## Crystals that contain nitrogen, calculated Poisson's ratio, electronic permittivity, band gap and Debye temperature

The table lists Poisson's ratio, electronic permittivity, band gap and Debye temperature for 15 crystals that contain nitrogen, calculated with PBE in the unnamed code.

| crystal | Poisson's ratio | electronic relative permittivity | band gap (eV) | elastic Debye temperature (K) |
|---|---|---|---|---|
| Zr3Si3N8 (P-6) | 0.38 | 6.0 | 2.1 | 426.07 |
| Hf3Ge3N8 (P-6) | 0.37 | 5.9 | 1.5 | 322.74 |
| YAlInN3 (Cm) | 0.33 | 6.2 | 2.0 | 434.42 |
| Y2Al2GaInN6 (P1) | 0.32 | 6.0 | 2.3 | 475.44 |
| YAlGaN3 (Cm) | 0.31 | 5.9 | 2.4 | 525.33 |
| ScAlGa2N4 (P-42m) | 0.30 | 6.0 | 2.4 | 585.29 |
| ZnSiN2 (P2_1/c) | 0.28 | 5.0 | 3.0 | 651.94 |
| ScInN2 (Fd-3m) | 0.26 | 9.3 | 1.6 | 569.16 |
| YScInN3 (Imm2) | 0.26 | 9.6 | 1.2 | 552.43 |
| Si9Ge3N16 (P1) | 0.26 | 4.5 | 3.7 | 841.27 |
| ScAlGa2N4 (Cm) | 0.24 | 8.3 | 1.9 | 734.68 |
| SiGe3Sn2N8 (R-3m) | 0.24 | 7.5 | 1.5 | 656.60 |
| Sc4AlN5 (C2/m) | 0.21 | 10.2 | 0.3 | 879.35 |
| Sc2AlN3 (C2/m) | 0.20 | 9.1 | 0.5 | 913.19 |
| Si3N4 (Fd-3m) | 0.17 | 5.3 | 3.3 | 1275.78 |

The highest Poisson's ratio belongs to Zr3Si3N8 (0.38), the lowest to Si3N4 (0.17). The Poisson's ratio and the Debye temperature tend to move in opposite directions: a higher Poisson's ratio mostly comes with a lower Debye temperature. Compare ScAlGa2N4 (P-42m) and YScInN3: the Poisson's ratio is higher for ScAlGa2N4 (P-42m) (0.30, against 0.26), but the Debye temperature is higher (585.29 K, against 552.43 K).